### Computed ionisation energy, surface energy and band gap for films that contain antimony

We calculated the ionisation energy, surface energy and band gap of 12 films that contain antimony with PBE, using VASP 6.6.1, and the results are given below.

```
crystal            crystal structure    film  ionisation energy (eV)  surface energy (J/m²)  band gap (eV)
Al3Sb2As(11-20)                 P3m1   8.6 Å                   4.979                    0.5            0.9
In2BiSb(11-20)                   R3m   4.8 Å                   4.593                    0.2            0.9
KMgSb(100)                    P4/nmm  14.5 Å                   3.617                    0.4            1.0
Al6Sb2AsP3(100)                   C2  18.4 Å                   5.175                    0.6            0.8
CuSbSe2(010)                    Pnma  10.1 Å                   4.945                    0.2            0.5
Na3Sb(110)                     Fm-3m  10.7 Å                   3.248                    0.3            0.2
CdSnSbP(11-20)                   R3m   8.7 Å                   4.870                    0.4            0.5
In3SbAsN(11-20)                 P3m1   6.3 Å                   4.771                    0.3            0.3
In2BSb2P(11-20)                 P3m1   8.4 Å                   4.543                    0.3            0.3
GaIn4Sb5(010)                     Cm   9.3 Å                   4.569                    0.3            0.7
Al3GaSb2P2(11-20)                R3m   6.2 Å                   5.075                    0.6            0.2
AlIn2SbAs2(100)                 Imm2   4.4 Å                   5.099                    0.4            1.3
```

Across the table, the ionisation energy gave no clear indication of the band gap. With almost equal ionisation energy (5.075 eV for Al3GaSb2P2(11-20), 5.099 eV for AlIn2SbAs2(100)), the two differed clearly in band gap, at 0.2 eV and 1.3 eV.